# Minimum direct gap and electron affinity of films with (11-20) faces that contain tin

Calculations with PBE in SIESTA 5.4.2 gave the minimum direct gap and electron affinity of 11 films with (11-20) faces that contain tin. The table below shows the results. Before the calculations, all structures were relaxed with PBEsol.

\begin{tabular}{lrrrr}
\hline
crystal & crystal structure & film & minimum direct gap (eV) & electron affinity (eV) \\
\hline
Si2Sn(11-20) & P3m1 & 4.1 Å, H-capped & 2.1 & 2.890 \\
Si2Ge3Sn(11-20) & P3m1 & 6.1 Å, H-capped & 1.6 & 3.039 \\
SiGe2Sn(11-20) & R3m & 6.2 Å, H-capped & 1.6 & 3.178 \\
SiGeSn(11-20) & P3m1 & 6.2 Å, H-capped & 1.6 & 3.202 \\
SrMoSnO6(11-20) & P312 & 10.7 Å & 1.5 & 5.226 \\
Si2GeSn(11-20) & R3m & 6.1 Å, H-capped & 1.5 & 3.199 \\
CdSnO3(11-20) & R-3 & 5.5 Å & 1.4 & 5.195 \\
SnGeSiC(11-20) & R3m & 3.7 Å & 1.0 & 3.940 \\
Ge2Sn3C(11-20) & P3m1 & 4.1 Å & 0.7 & 3.972 \\
Si3GeSnC3(11-20) & R3m & 6.7 Å & 0.5 & 4.203 \\
GeSn2C(11-20) & R3m & 5.8 Å & 0.4 & 4.012 \\
\hline
\end{tabular}

The electron affinity and the minimum direct gap tend to move in opposite directions. A larger electron affinity usually goes with a smaller minimum direct gap. SrMoSnO6(11-20) and Ge2Sn3C(11-20) are an exception. SrMoSnO6(11-20) has the larger electron affinity (5.226 eV against 3.972 eV). Yet its minimum direct gap is larger, at 1.5 eV against 0.7 eV.